# Calculated minimum direct gap and electron affinity for sheets that contain sulfur

The minimum direct gap and electron affinity of 10 sheets that contain sulfur are tabulated below. I obtained them from calculations with PBEsol, carried out in CP2K 2026.2. Before these calculations, all structures had been relaxed with PBE+D3(BJ).

| crystal | form | minimum direct gap (eV) | electron affinity (eV) |
|---|---|---|---|
| HfSnS4 | single layer | 0.93 | 6.4 |
| Hf2TiS6 | 2 layers | 0.49 | 5.8 |
| ZrHfS4 | single layer | 1.07 | 5.6 |
| HfS2 | 3 layers | 1.88 | 5.4 |
| HfSeS | 4 layers | 1.53 | 5.3 |
| PtSnS4 | 2 layers | 1.19 | 5.1 |
| PtS2 | single layer | 1.91 | 4.4 |
| MoS2 | single layer | 1.81 | 4.2 |
| WMo2S6 | single layer | 1.84 | 4.1 |
| W2MoS6 | single layer | 1.88 | 3.8 |

I see a tendency for the electron affinity to run against the minimum direct gap: where the minimum direct gap is larger, the electron affinity is mostly smaller. An example against the trend: HfS2 has a larger minimum direct gap than MoS2, 1.88 eV compared with 1.81 eV, and still a larger electron affinity, 5.4 eV compared with 4.2 eV. A further counterexample is PtS2 compared with WMo2S6. The minimum direct gap of PtS2 is larger (1.91 eV vs. 1.84 eV), while its electron affinity of 4.4 eV is larger than the 4.1 eV I computed for WMo2S6. Crystals that contain molybdenum (3 of them) average 1.84 eV in minimum direct gap, while the remaining ones average 1.29 eV.